Point defects in crystals that contain boron: maximum gap near the Fermi level and outward shift of the neighbours

The following maximum gap near the Fermi level and outward shift of the neighbours of 8 point defects in crystals that contain boron come from calculations I ran in VASP 6.6.1 with rev-vdW-DF2.

| crystal | crystal structure | defect | max. gap near the Fermi level (eV) | mean outward shift of neighbours (Å) |
|---|---|---|---|---|
| AlBN2 | Cm | B vacancy, cell of 31 atoms | 2.3 | 0.23 |
| AlB2N3 | Cm | Al-on-B antisite, cell of 36 atoms | 3.1 | 0.20 |
| GaBS2 | P-6m2 | Ga-on-B antisite, cell of 32 atoms | 1.2 | 0.30 |
| AlB3N4 | Pm | N vacancy (site 3 of 4), cell of 31 atoms | 1.1 | 0.14 |
| Al2GaBN4 | Pm | N vacancy (next to 4 Al), cell of 31 atoms | 2.2 | -0.01 |
| BP | P-6m2 | P vacancy (site 1 of 2), cell of 35 atoms | 0.2 | -0.05 |
| BPS4 | I222 | P-on-S antisite, +2.4% biaxial strain in the (001) plane, cell of 36 atoms | 0.9 | -0.01 |
| BN | P-6m2 | N vacancy (site 1 of 2), cell of 35 atoms | 2.4 | -0.07 |

The Al-on-B antisite in AlB2N3 has the largest maximum gap near the Fermi level in the table, at 3.1 eV, and the P vacancy in BP the smallest, at 0.2 eV. In this set, knowing the outward shift of the neighbours of a crystal tells little about its maximum gap near the Fermi level.